**Young's modulus and elastic constant C12 of crystals of space group R-3**

Entries: 10 crystals of space group R-3. For each, Young's modulus and elastic constant C12 as calculated with SevenNet-0 (SevenNet).

| crystal | Young's modulus (GPa) | C12 (GPa) |
|---|---|---|
| Al2O3 | 294.4 | 133.64 |
| SiSn3O8 | 271.6 | 166.70 |
| Ga2O3 | 184.4 | 148.52 |
| MnSiO3 | 181.4 | 163.39 |
| NbCo10Mo | 147.3 | 191.73 |
| Li2IrOsO6 | 137.3 | 87.18 |
| In2O3 | 132.2 | 111.50 |
| CdSnO3 | 107.5 | 126.58 |
| SnPb6Se7 | 47.5 | 24.30 |
| WMo6 | 33.6 | 244.15 |

The highest elastic constant C12 belongs to WMo6 (244.15 GPa) and the lowest to SnPb6Se7 (24.30 GPa). In this set, elastic constant C12 does not follow Young's modulus in any clear way. Down the group, elastic constant C12 does not change in one direction: Al2O3 133.64 GPa, Ga2O3 148.52 GPa, In2O3 111.50 GPa.